### Computed Debye temperature, volume per atom and shear modulus for selected crystals that contain molybdenum

In the table, 9 crystals that contain molybdenum appear with their Debye temperature, volume per atom and shear modulus. Each value was calculated with HSE06 in the unnamed code.

\begin{tabular}{lrrrr}
\hline
crystal & structure & elastic Debye temperature (K) & volume per atom (Å³) & shear modulus (GPa) \\
\hline
NbVMo2 & F-43m & 304.95 & 15.271 & 45.85 \\
Cu2Mo & P6/mmm & 421.54 & 12.908 & 84.38 \\
NiMo3 & Pm-3n & 461.99 & 14.118 & 114.35 \\
MoAs & NiAs type & 513.29 & 15.782 & 137.01 \\
Mo3As2P & P-62c & 532.74 & 15.201 & 136.10 \\
TiMoN & Imma & 549.62 & 11.757 & 104.42 \\
Al10WMo & P321 & 619.63 & 15.162 & 109.69 \\
MoP & NiAs type & 647.91 & 14.108 & 168.70 \\
MoC & NiAs type & 772.66 & 10.225 & 225.53 \\
\hline
\end{tabular}

The Debye temperature was highest for MoC and lowest for NbVMo2, with values of 772.66 K and 304.95 K. When the crystals were compared by Debye temperature and by shear modulus, a higher Debye temperature was mostly matched by a higher shear modulus. This did not hold for Al10WMo and MoAs. Although the Debye temperature was higher for Al10WMo (619.63 K) than for MoAs (513.29 K), the shear modulus of Al10WMo (109.69 GPa) was lower than that of MoAs (137.01 GPa).